## Maximum zone-centre phonon frequency without LO shift, minimum optical phonon frequency and Poisson's ratio of crystals that contain nitrogen: calculated values

The maximum zone-centre phonon frequency without LO shift, minimum optical phonon frequency and Poisson's ratio of 12 crystals that contain nitrogen have been calculated with MACE-MPA-0, using MACE. The results are collected in the following table.

```
crystal     structure  max. phonon at Γ, no LO shift (cm⁻¹)  min. optical phonon at Γ (cm⁻¹)  Poisson's ratio
Al2GaBN4         Pmm2                                 953.5                           158.64           0.2687
SiGe5N8          R-3m                                 804.0                           158.16           0.1913
AlGa5N6            R3                                 670.7                           141.28           0.2338
ScGa5N6            Cm                                 668.8                           121.99           0.2660
Sc2AlGa3N6         Cm                                 624.2                           121.52           0.2785
Hf2Ti2VN5        C2/m                                 593.9                           106.78           0.2720
Li2TaBiN4        C2/m                                 593.6                          -179.60           0.2779
TaNb4C2N3       P-6m2                                 572.7                            65.26           0.3391
LuSc2N3          Immm                                 551.9                           171.89           0.1771
ZrHf2VN4         Pmm2                                 532.8                            82.50           0.2923
ZrTiVN3          Imm2                                 529.8                            69.81           0.3213
TaW2N3          P-62c                                 521.5                           102.19           0.3343
```

A tendency is seen for the minimum optical phonon frequency to fall as the Poisson's ratio rises: a higher Poisson's ratio mostly goes with a lower minimum optical phonon frequency. Against the trend, a higher Poisson's ratio is found for TaW2N3 than for Li2TaBiN4 (0.3343 and 0.2779), whereas the minimum optical phonon frequency of TaW2N3 is higher: 102.19 cm⁻¹, compared with -179.60 cm⁻¹. For the 3 entries that contain tantalum, the mean Poisson's ratio comes to 0.3171. The other entries give a mean of 0.2557. For TaNb4C2N3 a Poisson's ratio of 0.3391 was obtained, the highest in the set, and for LuSc2N3 one of 0.1771, the lowest. For Sc2AlGa3N6 and Li2TaBiN4, the Poisson's ratios of 0.2785 and 0.2779 are close, whereas the minimum optical phonon frequencies, 121.52 cm⁻¹ and -179.60 cm⁻¹, are not.

A negative entry in the phonon frequency table is to be read as an imaginary frequency, and its presence shows that the structure is unstable in this form.